**Band gap and volume per atom of crystals that contain oxygen**

Each row gives one of 8 crystals that contain oxygen, with the band gap and volume per atom calculated with PBEsol0 in the unnamed code.

```
crystal,band gap (eV),volume per atom (Å³)
HfPb3O8 (Immm),2.3,13.18
HfPbO4 (I4_1md),3.2,12.90
Hf3PbO8 (Immm),3.9,12.62
BiFeO3 (R3c),4.2,12.11
ZnSnO3 (R-3),4.2,11.10
HfZn2SnO6 (R3),5.1,11.20
HfZnO3 (R-3),6.5,11.29
HfO2 (Pca2_1),6.8,10.88
```

Crystals with a larger band gap tend to have a smaller volume per atom, though not in every case. One exception is HfZnO3. It has a larger band gap than ZnSnO3, 6.5 eV against 4.2 eV, but a larger volume per atom, 11.29 Å³ against 11.10 Å³.